### The volume per atom, lattice parameter c and density of states at the Fermi level of crystals of space group R3m that contain carbon from calculation

We calculated the volume per atom, lattice parameter c and density of states at the Fermi level of 6 crystals of space group R3m that contain carbon with PBE, using Quantum ESPRESSO, and collected the results in the table below.

```
crystal  volume per atom (Å³)    c (Å)  DOS at the Fermi level (states/eV per atom)
SiGePbC                 20.56  18.9846                                          0.1
ZrSiGeC                 18.87  18.7844                                          0.3
NbSiGeC                 17.10  19.3513                                          0.6
SnGeSiC                 19.00  18.5494                                          0.0
Ge3C                    17.82  18.3961                                          0.1
TaSiGeC                 16.97  19.3038                                          0.4
```

Among these crystals, the density of states at the Fermi level was highest for NbSiGeC, with 0.6 states/eV per atom, and lowest for SnGeSiC, with 0.0 states/eV per atom. A larger lattice parameter c was, as a rule, accompanied by a higher density of states at the Fermi level. The tendency did not hold for SiGePbC compared with ZrSiGeC: with a larger lattice parameter c (18.9846 Å against 18.7844 Å), SiGePbC had a lower density of states at the Fermi level, 0.1 states/eV per atom against 0.3 states/eV per atom.